For 13 crystals that contain nickel, the degrees of spin polarisation near the Fermi level were calculated with LDA. The calculations were performed with CP2K, and the results are collected in the table. All calculations were performed on structures previously relaxed with PBEsol. Mean atomic masses were obtained from the chemical formulas rather than from the calculations.

```
crystal	structure	mean atomic mass (u)	degree of spin polarisation (%)
FeNi3	R-3m	58	70.8
FeNi3B2	Fmm2	42	29.8
CaCoNiGe2	I-4m2	61	2.3
NiSbO3	R3c	46	38.2
FeNiP4	P2/m	40	19.2
MnNiP	P-62m	48	59.0
MnNi2Ge	Heusler	61	24.0
FeNiB	Ima2	42	40.6
Fe4Ni	C2/m	56	48.7
MnGaNi2	I4/mmm	61	4.2
MnFeNi6	P4/mmm	58	38.8
La2NiSiO6	P4/mmm	46	57.0
AlNiBi2O6	R3	60	99.2
```

The degree of spin polarisation near the Fermi level is highest for AlNiBi2O6 (99.2 %) and lowest for CaCoNiGe2 (2.3 %). A systematic dependence of the mean atomic mass on the degree of spin polarisation near the Fermi level cannot be identified from these data. NiSbO3 and MnFeNi6 have nearly the same degree of spin polarisation near the Fermi level (38.2 % and 38.8 %), but their mean atomic masses differ clearly (46 u and 58 u).